### Calculated density of states near the Fermi level and density of crystals that contain arsenic

For this exercise, the density of states near the Fermi level and density of 13 crystals that contain arsenic were calculated with optB88-vdW, using VASP, and collected in the table below.

```
crystal     structure  DOS within 0.2 eV of the Fermi level (states/eV per atom)  density (g/cm³)
Al2InAsN2        P3m1                                                       0.13             4.64
TiAlAs           Fdd2                                                       0.35             5.15
ScGaAs2          R-3m                                                       0.47             5.35
Ga2AsN            R3m                                                       0.13             5.46
Ga2AsN           P3m1                                                       0.15             5.48
ZnRuAs2           R3m                                                       0.77             5.97
ZnTlAsSe          R3m                                                       0.04             6.31
InAs        rock salt                                                       0.62             6.58
MnAs        NiAs type                                                       0.71             6.83
MnAs             Pnma                                                       0.62             7.50
ZnPtAs2           R3m                                                       0.54             7.53
Fe3As      Cu3Au type                                                       1.00             8.04
Fe3As           Pm-3n                                                       0.71             8.21
```

- When the crystals were compared by density of states near the Fermi level and by density, a higher density of states near the Fermi level was mostly matched by a higher density.
- For ZnRuAs2 compared with ZnPtAs2, the tendency was reversed. The density of states near the Fermi level was 0.77 states/eV per atom against 0.54 states/eV per atom, while the density was 5.97 g/cm³ against 7.53 g/cm³, so ZnRuAs2 had the higher density of states near the Fermi level and still the lower density.
- The highest density of states near the Fermi level in the table belonged to Fe3As (Cu3Au type), at 1.00 states/eV per atom, while ZnTlAsSe had the lowest density of states near the Fermi level, at 0.04 states/eV per atom.
- Taking only the 3 crystals that contain nitrogen, we obtained a mean density of states near the Fermi level of 0.14 states/eV per atom, compared with 0.58 states/eV per atom for all others.